# Films that contain oxygen and their calculated ionisation energy, minimum direct gap and electron affinity

All ionisation energy, minimum direct gap and electron affinity values for the 8 films that contain oxygen below were calculated in the unnamed plane-wave code at the r2SCANh level. The crystal structures used here had been relaxed beforehand with PBEsol.

```
crystal         crystal structure    film  ionisation energy (eV)  minimum direct gap (eV)  electron affinity (eV)
HfSiO4(010)                  Cmmm   9.8 Å                     7.7                     2.50                   5.221
GaInO3(100)                  C2/m  12.7 Å                     7.5                     3.30                   4.247
VTlO3(010)                   Pbcm  11.0 Å                     7.6                     3.72                   3.884
InCuO2(11-20)                R-3m   6.6 Å                     5.1                     1.28                   3.815
HfCdO3(11-20)                 R3c  11.0 Å                     7.1                     3.63                   3.458
Mg3ZnO4(110)               P4/mmm  10.6 Å                     5.5                     4.40                   1.572
Cs2CuAuO2(010)               C2/m   8.7 Å                     2.9                     1.72                   1.154
La3YO6(11-20)                P3m1   3.8 Å                     4.8                     3.97                   0.897
```

The ionisation energy and the electron affinity tend to rise together: where the ionisation energy is higher, the electron affinity is mostly larger too. VTlO3(010) and GaInO3(100) go against this: VTlO3(010) has the higher ionisation energy of the two (7.6 eV against 7.5 eV), yet its electron affinity is smaller (3.884 eV against 4.247 eV). The ionisation energy is highest for HfSiO4(010), at 7.7 eV, and lowest for Cs2CuAuO2(010), at 2.9 eV.